Longitudinal speed of sound, formation energy and Debye temperature computed for crystals of space group R3

The table lists the longitudinal speed of sound, formation energy and Debye temperature of 7 crystals of space group R3, calculated with SevenNet-l3i5 in SevenNet 0.13.0.

```
crystal      longitudinal speed of sound (km/s)  formation energy (eV/atom)  elastic Debye temperature (K)
TiAl9Ni2Pt3                                4.98                      -0.734                            310
Ru4SiGe3                                   4.71                      -0.375                            313
LiTa2AuO6                                  4.53                      -2.188                            348
Y3TiO6                                     6.30                      -3.281                            415
HfTiCd2O6                                  5.71                      -2.370                            424
ScTiGa2O6                                  7.04                      -2.450                            522
Al3GaO6                                    9.21                      -2.713                            825
```

Ru4SiGe3 has the highest formation energy in the table, -0.375 eV/atom, and Y3TiO6 has the lowest formation energy, -3.281 eV/atom. Compared pair by pair, the crystal whose formation energy is higher usually has the lower longitudinal speed of sound. TiAl9Ni2Pt3 and LiTa2AuO6 go against this tendency. TiAl9Ni2Pt3 has the higher formation energy (-0.734 eV/atom against -2.188 eV/atom), yet its longitudinal speed of sound is higher: 4.98 km/s against 4.53 km/s.